# The minimum direct gaps of crystals of space group Pm

Calculations with G0W0@PBE in VASP gave the minimum direct gaps of 12 crystals of space group Pm. The table below shows the results. The crystal structures had been relaxed with r2SCAN+rVV10 before these calculations. The mean atomic mass comes from the formula alone, not from the calculations. Not every crystal listed here is known to be possible to make. Calculations of this kind cannot decide this, and some of the crystals exist only on paper.

```
crystal,minimum direct gap (eV),mean atomic mass (u)
Ge4Se3S,1.29,70
W4TeSe3S4,1.59,102
W4Te7Se,1.20,142
Ge3PbSe4,1.22,93
Ge2Sn2Te3Se,0.76,106
Mo4TeSe3S4,1.46,73
Mo4Te7Se,1.11,113
Ge4TeSe2S,1.11,76
Ge3SnTeSe3,0.98,88
Ge4Te2SeS,1.00,82
Sn4Se3S,1.24,93
Ge4TeSe3,1.11,82
```

W4TeSe3S4 has the largest minimum direct gap in the table (1.59 eV). The smallest belongs to Ge2Sn2Te3Se (0.76 eV). The mean atomic mass does not follow the minimum direct gap in any clear way here.

With a minimum direct gap of 1.20 eV, W4Te7Se is close to Ge3PbSe4 at 1.22 eV. Yet the mean atomic mass of W4Te7Se is 142 u, against 93 u for Ge3PbSe4. The mean minimum direct gap is 1.07 eV for the 7 crystals that contain germanium. It is 1.32 eV for the rest.